Properties of point defects in crystals that contain nitrogen: maximum gap near the Fermi level and change in volume per atom

Calculations with r2SCAN in the unnamed plane-wave code supplied the maximum gap near the Fermi level and change in volume per atom shown below for 12 point defects in crystals that contain nitrogen.

| crystal | crystal structure | defect | max. gap near the Fermi level (eV) | change in volume (%) |
|---|---|---|---|---|
| Ba3SrH6Se12N2 | P-6 | S-doped, cell of 24 atoms | 0.85 | -0.7 |
| AlN | wurtzite | 4.17% O | 4.57 | 0.8 |
| AlGa5N6 | R3 | 16.7% O | 1.93 | 3.1 |
| Sc2GaInN4 | P3m1 | O-doped, cell of 32 atoms | 1.62 | 0.6 |
| YSc4InN6 | Cm | Hf-doped, cell of 24 atoms | 1.01 | 0.0 |
| CuPN2 | I-42d | 5% Ge | 0.79 | 4.8 |
| AlGa2In3N6 | Cm | Hg-doped, cell of 36 atoms | 0.43 | 2.3 |
| CdCN2 | R-3m | 12.5% Ga | 2.13 | -2.7 |
| AlGa2N3 | Imm2 | 5.56% Sn | 2.64 | 1.8 |
| Si3Ge3N8 | Imm2 | Al-doped, cell of 28 atoms | 2.72 | 0.2 |
| Mg2PN3 | Cmc2_1 | Sb-doped, cell of 72 atoms | 3.69 | 2.1 |
| AlGa3P2N2 | Cm | C-doped, cell of 32 atoms | 0.63 | 0.2 |

The maximum gap near the Fermi level is largest for AlN with 4.17% O and smallest for Hg-doped AlGa2In3N6, the two values being 4.57 eV and 0.43 eV. Across the table, the change in volume per atom does not follow the maximum gap near the Fermi level in any evident way. Among the entries, 3 crystals contain indium. Their mean maximum gap near the Fermi level is 1.02 eV, while that of the others is 2.22 eV.